Calculations with r2SCAN in VASP were carried out for 14 films that contain antimony, and the resulting electron affinity and band gap are collected in the table. The crystal structures had been relaxed beforehand with PBEsol, a different method from the one used here.

| crystal | crystal structure | film | electron affinity (eV) | band gap (eV) |
|---|---|---|---|---|
| KSbF6(001) | Fm-3m | 4.5 Å | 3.567 | 6.340 |
| AlInSbN(11-20) | P3m1 | 3.9 Å | 3.453 | 1.874 |
| CaMg2Sb2(0001) | P-3m1 | 7.5 Å | 2.264 | 1.849 |
| GeSb2Se4(11-20) | R-3m | 3.9 Å | 3.956 | 1.481 |
| GaInSbP(11-20) | P3m1 | 8.4 Å | 3.861 | 1.155 |
| KMgSb(10-10) | P6_3mc | 8.3 Å | 1.503 | 1.143 |
| GaSb(110) | zinc blende | 4.3 Å | 3.860 | 1.138 |
| AlGaSbAs(11-20) | R3m | 8.3 Å | 4.088 | 1.047 |
| Al5SbAs4(100) | I-4m2 | 8.2 Å | 4.223 | 1.014 |
| Na3Sb(0001) | P6_3/mmc | 4.7 Å | 1.795 | 0.990 |
| GaInSbAs(11-20) | P3m1 | 6.4 Å | 4.543 | 0.551 |
| Sn2Sb2Te4Se(010) | Cm | 12.2 Å | 4.025 | 0.389 |
| BiSb(11-20) | R3m | 13.3 Å | 4.244 | 0.316 |
| Be5Sn5Sb6As4(110) | – | 11 Å, As at the surface | 4.659 | 0.171 |

In terms of electron affinity, Be5Sn5Sb6As4(110) comes out on top with 4.659 eV, and KMgSb(10-10) at the bottom with 1.503 eV. Band gap and electron affinity run roughly against each other: the crystals with a larger band gap mostly have a smaller electron affinity. A counterexample is given by GeSb2Se4(11-20) and Na3Sb(0001). Although GeSb2Se4(11-20) has the larger band gap (1.481 eV against 0.990 eV), a larger electron affinity is obtained for it (3.956 eV against 1.795 eV). Likewise, for KSbF6(001) and KMgSb(10-10) the band gap is larger for KSbF6(001) (6.340 eV against 1.143 eV), while the electron affinity of KSbF6(001) is larger (3.567 eV against 1.503 eV). A mean electron affinity of 4.378 eV is obtained for the 4 crystals that contain arsenic, compared with 3.253 eV for the others.